I run LDA calculations in Quantum ESPRESSO 7.5 for 9 crystals of space group Pmn2_1, and the table shows the resulting lattice parameter a and band gap. Unlike the other columns, the mean atomic mass follows directly from the formula.

| crystal | a (Å) | mean atomic mass (u) | band gap (eV) |
|---|---|---|---|
| GaHO2 | 2.94 | 25.68 | 3.75 |
| Cd2SeS | 4.16 | 83.96 | 0.59 |
| YVAs4 | 3.54 | 73.26 | 0.00 |
| Al2PN | 3.39 | 24.74 | 0.18 |
| PdPtSi2 | 3.52 | 89.42 | 0.00 |
| BaZrGe2 | 3.87 | 93.45 | 0.00 |
| Pt2SiGe | 3.61 | 122.72 | 0.00 |
| InHO2 | 3.25 | 36.96 | 2.18 |
| AlHO2 | 2.82 | 15.00 | 6.41 |

With one element going down a group (AlHO2 6.41 eV, GaHO2 3.75 eV, InHO2 2.18 eV), the band gap falls step by step. On the whole, the band gap falls as the mean atomic mass rises: where the mean atomic mass is higher, the band gap tends to be smaller. Against this tendency, InHO2 has a higher mean atomic mass than Al2PN (36.96 u against 24.74 u) and yet a larger band gap (2.18 eV against 0.18 eV). The mean band gap is 4.11 eV among the crystals that contain hydrogen (there are 3) and 0.13 eV among the others.